**Calculated bulk moduli of crystals that contain indium**

For 6 crystals that contain indium, the bulk moduli were calculated with LDA, using the unnamed plane-wave code, and the results are collected in the following table. The column of mean atomic mass is obtained from the formula of each crystal rather than from the calculations.

| crystal | structure | mean atomic mass (u) | bulk modulus (GPa) |
|---|---|---|---|
| Pd3In | Pm-3m | 109 | 192 |
| In2O3 | corundum | 56 | 177 |
| Ti2InN | P6_3/mmc | 56 | 154 |
| InN | zinc blende | 64 | 146 |
| CuIn | P6_3/mmc | 89 | 95 |
| InSe | P-6m2 | 97 | 28 |

At the extremes of the table are Pd3In, whose bulk modulus of 192 GPa is the highest bulk modulus listed, and InSe, whose bulk modulus of 28 GPa is the lowest bulk modulus. In these data, knowledge of the mean atomic mass gives little indication of the bulk modulus.